### Work function and density of states near the Fermi level of films that contain molybdenum

For 10 films that contain molybdenum, we collect here the work function and density of states near the Fermi level as obtained from r2SCAN+SOC calculations carried out in the unnamed plane-wave code. Structural relaxation had been carried out beforehand with r2SCAN, and these structures were used without change.

```
crystal        crystal structure    film  work function (eV)  DOS within 0.2 eV of the Fermi level (states/eV per atom)
W2MoSi6(100)                C2/m  11.7 Å                4.54                                                        0.3
MoB2(11-20)               P6/mmm  10.6 Å                5.30                                                        0.5
MoAs2(110)                  C2/m  12.1 Å                4.79                                                        0.6
Ti2MoGe2(101)             P4/mbm  12.3 Å                4.00                                                        0.6
WMo(100)                    C2/m  13.3 Å                4.69                                                        0.6
TaMoN(101)                P4/nmm   5.7 Å                4.55                                                        0.7
Ru2Mo(110)                  C2/m  10.5 Å                4.12                                                        0.9
RuMo(11-20)              WC type   4.1 Å                4.00                                                        1.1
Ta4WMo5(110)              P4/mmm   4.5 Å                4.58                                                        1.2
Ni4Mo(101)                  I4/m   6.0 Å                4.79                                                        1.2
```

For these crystals, the work function and the density of states near the Fermi level appear to vary independently of one another. A similar work function does not guarantee a similar density of states near the Fermi level. For W2MoSi6(100) and TaMoN(101), the work functions are 4.54 eV and 4.55 eV, while the densities of states near the Fermi level are 0.3 states/eV per atom and 0.7 states/eV per atom.